**Computed Debye temperature and minimum optical phonon frequency across crystals that contain zinc**

The table lists Debye temperature and minimum optical phonon frequency for 8 crystals that contain zinc. All values were obtained from PET-OMat-S calculations in UPET.

| crystal | structure | elastic Debye temperature (K) | min. optical phonon at Γ (cm⁻¹) |
|---|---|---|---|
| HgZnTe2 | R3m | 163 | 27.5 |
| ZnGeAs2 | I-42d | 314 | 70.4 |
| ZnGeN2 | I-42d | 584 | 162.1 |
| NbV2Zn | Ama2 | 305 | 93.8 |
| MgZn2CdS4 | Amm2 | 308 | 56.6 |
| ZnCdP4 | F222 | 325 | 60.1 |
| ZnCo | NiAs type | 348 | 89.1 |
| Zn2TeSe | R-3m | 254 | -50.8 |

Where the Debye temperature is higher, the minimum optical phonon frequency is usually higher too. This does not hold for ZnCdP4 and NbV2Zn: ZnCdP4 has the higher Debye temperature (325 K against 305 K), but its minimum optical phonon frequency is lower (60.1 cm⁻¹ against 93.8 cm⁻¹). We find the lowest Debye temperature for HgZnTe2, 163 K, and the highest for ZnGeN2, 584 K.

Negative entries in the phonon frequency table denote imaginary frequencies, indicating that the structure is not stable in this form.